A table of minimum optical phonon frequency, Young's modulus, longitudinal speed of sound and elastic constant C33 for crystals of space group R-3m that contain arsenic

The table below lists the minimum optical phonon frequency, Young's modulus, longitudinal speed of sound and elastic constant C33 of 9 crystals of space group R-3m that contain arsenic, all calculated with PET-MAD-S 1.6 in UPET.

\begin{tabular}{lrrrr}
\hline
crystal & min. optical phonon at Γ (cm⁻¹) & Young's modulus (GPa) & longitudinal speed of sound (km/s) & C33 (GPa) \\
\hline
SrZrAs2 & 106.91 & 121.18 & 5.0 & 124.40 \\
MgSiAs2 & 119.47 & 116.90 & 5.6 & 137.30 \\
MgSn2As2 & 62.73 & 65.83 & 3.7 & 56.81 \\
Sr2AsBr & 66.88 & 48.66 & 3.7 & 42.22 \\
LiSn2As2 & 36.45 & 48.52 & 3.4 & 53.74 \\
KSn2As2 & 35.88 & 46.69 & 3.5 & 60.41 \\
Zn6Sb3As & -39.67 & 42.33 & 3.6 & 100.07 \\
CdSn2As2 & 59.76 & 41.53 & 3.2 & 67.24 \\
Cd2AsI & -26.85 & 40.37 & 3.1 & 75.78 \\
\hline
\end{tabular}

Crystals with a higher Young's modulus mostly have a higher minimum optical phonon frequency as well. The trend does not hold for KSn2As2 and CdSn2As2. The Young's modulus of KSn2As2 (46.69 GPa) exceeds that of CdSn2As2 (41.53 GPa), while the minimum optical phonon frequency of KSn2As2 (35.88 cm⁻¹) is lower than the 59.76 cm⁻¹ of CdSn2As2. Compare Zn6Sb3As and CdSn2As2: almost equal in Young's modulus (42.33 GPa and 41.53 GPa), they part ways in minimum optical phonon frequency (-39.67 cm⁻¹ and 59.76 cm⁻¹).

Readers should treat any negative entry in the phonon table as an imaginary frequency. Its presence means that this arrangement of atoms is not a stable one.